Films with (110) faces: density of states near the Fermi level and work function

This page collects the calculated density of states near the Fermi level and work function of 11 films with (110) faces, obtained with PBE in SIESTA. All crystal structures had been relaxed with another method, PBEsol, before these runs.

| crystal | crystal structure | film | DOS within 0.2 eV of the Fermi level (states/eV per atom) | work function (eV) |
|---|---|---|---|---|
| CoSi2(110) | fluorite | 5.6 Å | 0.5 | 4.71 |
| Ga2RhRu(110) | Heusler | 4.2 Å | 1.2 | 4.52 |
| AlCoAg(110) | I4mm | 10.2 Å | 0.7 | 4.42 |
| WSi2(110) | I4/mmm | 13.6 Å | 0.4 | 4.20 |
| TaAlCo2(110) | P4/mmm | 7.9 Å | 1.0 | 4.17 |
| Ti2AlGa(110) | Pmmm | 6.9 Å | 1.1 | 4.06 |
| TaC(110) | zinc blende | 11.9 Å | 0.4 | 3.85 |
| LiPd2Bi(110) | Heusler | 6.8 Å | 0.4 | 3.83 |
| Hf(110) | fcc | 18.7 Å | 1.4 | 2.83 |
| CaHfZnIr(110) | F-43m | 4.7 Å | 1.0 | 2.12 |
| Zr2HfN3(110) | I4/mmm | 9.1 Å | 0.4 | 1.85 |

There is no clear link between density of states near the Fermi level and work function here.